## Point defects in crystals that contain ruthenium: distance to the site's neighbours and maximum atomic spin moment

The table below lists the distance to the site's neighbours and maximum atomic spin moment of 10 point defects in crystals that contain ruthenium, all calculated with PBEsol in VASP 6.6.1.

```
crystal,crystal structure,defect,mean distance to neighbours (Å),max. spin moment of an atom (μB)
Ta2NbRu3,P4/mmm,"Mn-doped, cell of 24 atoms",2.887,3.6
TiTaCoRu,P4mm,12.5% Ni,2.827,0.9
IrRu,WC type,5.56% Fe,2.676,2.3
IrRu3,P-3m1,25% Fe,2.618,1.7
CoRuSi,P-62m,11.1% Ni,2.522,1.2
Co3Ru,P6_3/mmc,"Ir-doped, cell of 24 atoms",2.508,1.0
CeRuPO,P4/nmm,25% N,2.277,0.3
TiRuPb2O6,I4/m,16.7% F,2.217,0.7
Sr2ZrRuO6,I4/m,16.7% F,2.181,0.7
Ba2TiRuO6,P4/mmm,8.33% H,2.094,0.3
```

In most cases, the crystals with a larger maximum atomic spin moment also show a larger distance to the site's neighbours. Exceptions exist. For IrRu3 with 25% Fe, the maximum atomic spin moment is 1.7 μB and the distance to the site's neighbours 2.618 Å, for TiTaCoRu with 12.5% Ni they are 0.9 μB and 2.827 Å, so the maximum atomic spin moment of IrRu3 with 25% Fe is larger while its distance to the site's neighbours is smaller. The same happens with Sr2ZrRuO6 with 16.7% F and CeRuPO with 25% N: Sr2ZrRuO6 with 16.7% F has a larger maximum atomic spin moment than CeRuPO with 25% N (0.7 μB vs. 0.3 μB) but a smaller distance to the site's neighbours (2.181 Å vs. 2.277 Å).